### Point defects in crystals that contain arsenic: change in volume per atom and distance to the site's neighbours

This entry collects calculated values of the change in volume per atom and distance to the site's neighbours for 12 point defects in crystals that contain arsenic. All calculations were carried out in SevenNet at the SevenNet-0 level.

<table>
<tr><th>crystal</th><th>crystal structure</th><th>defect</th><th>change in volume (%)</th><th>mean distance to neighbours (Å)</th></tr>
<tr><td>AlAs</td><td>zinc blende</td><td>Eu-doped, cell of 54 atoms</td><td>2.3</td><td>2.831</td></tr>
<tr><td>Ga3In3SbAs5</td><td>P3m1</td><td>Te-doped, cell of 48 atoms</td><td>1.2</td><td>2.805</td></tr>
<tr><td>In5AsP4</td><td>R3m</td><td>25% S</td><td>1.9</td><td>2.670</td></tr>
<tr><td>In4As3P</td><td>Pmm2</td><td>8.33% S, +3.6% biaxial strain in the (001) plane</td><td>-0.1</td><td>2.702</td></tr>
<tr><td>Al4As3P</td><td>P-43m</td><td>8.33% Sn</td><td>1.2</td><td>2.622</td></tr>
<tr><td>ScAl2As3</td><td>P-6m2</td><td>12.5% Pb</td><td>4.9</td><td>2.977</td></tr>
<tr><td>AlGaSbAs</td><td>R3m</td><td>O-doped, cell of 28 atoms</td><td>-3.0</td><td>2.180</td></tr>
<tr><td>GaAl3As4</td><td>R3m</td><td>16.7% Si</td><td>-0.6</td><td>2.453</td></tr>
<tr><td>Ga2InAs3</td><td>Pmm2</td><td>8.33% C</td><td>-4.4</td><td>2.078</td></tr>
<tr><td>Ga3SbAs2</td><td>P3m1</td><td>8.33% Pb</td><td>4.3</td><td>2.811</td></tr>
<tr><td>Al6SbAs2P3</td><td>P3m1</td><td>25% Si</td><td>0.0</td><td>2.446</td></tr>
<tr><td>GaAs</td><td>wurtzite</td><td>Hg-doped, cell of 36 atoms</td><td>1.4</td><td>2.623</td></tr>
</table>

- With 4.9 %, ScAl2As3 with 12.5% Pb shows the largest change in volume per atom of the set, while Ga2InAs3 with 8.33% C, with -4.4 %, shows the smallest.
- A tendency can be seen for the change in volume per atom to be larger in those crystals whose distance to the site's neighbours is larger.
- One departure from this pattern concerns In4As3P with 8.33% S and Al4As3P with 8.33% Sn. The distance to the site's neighbours of In4As3P with 8.33% S is larger (2.702 Å against 2.622 Å), while its change in volume per atom is smaller (-0.1 % against 1.2 %).
- Te-doped Ga3In3SbAs5 is a further exception when compared with In5AsP4 with 25% S. Its distance to the site's neighbours is larger (2.805 Å, compared with 2.670 Å for In5AsP4 with 25% S), whereas its change in volume per atom is smaller (1.2 %, compared with 1.9 %).